Longitudinal speed of sound and minimum optical phonon frequency of crystals that contain phosphorus

The table below lists longitudinal speed of sound and minimum optical phonon frequency for 10 crystals that contain phosphorus. All values were calculated with LDA in VASP 6.6.1.

| crystal | structure | longitudinal speed of sound (km/s) | min. optical phonon at Γ (cm⁻¹) |
|---|---|---|---|
| AlTlAsP | Pmm2 | 4.4 | 59.6 |
| Al2PN | R3m | 8.3 | 150.0 |
| In3AsP2 | P6_3mc | 4.6 | 31.5 |
| B2PN | R3m | 12.4 | 293.5 |
| NbP | I4_1md | 7.3 | 187.6 |
| GaInP2 | P-4m2 | 5.4 | 80.5 |
| In4Sb3P | P-43m | 3.8 | 43.9 |
| Al4AsP3 | Amm2 | 7.3 | 82.4 |
| GaIn3SbP3 | R3m | 4.6 | 53.5 |
| Al2PN | P3m1 | 8.4 | 144.4 |

At the two ends of the longitudinal speed of sound range sit B2PN, with 12.4 km/s, and In4Sb3P, with 3.8 km/s. The longitudinal speed of sound and the minimum optical phonon frequency broadly rise together: where the longitudinal speed of sound is higher, the minimum optical phonon frequency is mostly higher. Al2PN (P3m1) and NbP go against this trend: Al2PN (P3m1) has the higher longitudinal speed of sound of the two (8.4 km/s against 7.3 km/s), yet its minimum optical phonon frequency is lower (144.4 cm⁻¹ against 187.6 cm⁻¹). The mean longitudinal speed of sound comes to 9.7 km/s across the 3 crystals that contain nitrogen, and to 5.3 km/s across the others.